## Band gap and bulk modulus of crystals of three elements

The band gap and bulk modulus given here for 8 crystals of three elements are results of LDA calculations run in VASP.

```
crystal	structure	band gap (eV)	bulk modulus (GPa)
TaAl2Ni	I-4m2	0.000	171.5
TeSeO6	R-3	1.107	124.3
FeRuTe4	P2/m	0.000	122.5
Pb5SeS4	I4/mmm	0.000	62.9
Hg2SeS	P-4m2	0.000	61.9
Al3Sb2As	Imm2	0.934	61.5
Pb4TeSe3	Pm-3m	0.000	58.0
RbYTe2	R-3m	1.022	33.5
```

Within this table, the band gap cannot be read from the bulk modulus. The values of bulk modulus span from 171.5 GPa for TaAl2Ni down to 33.5 GPa for RbYTe2.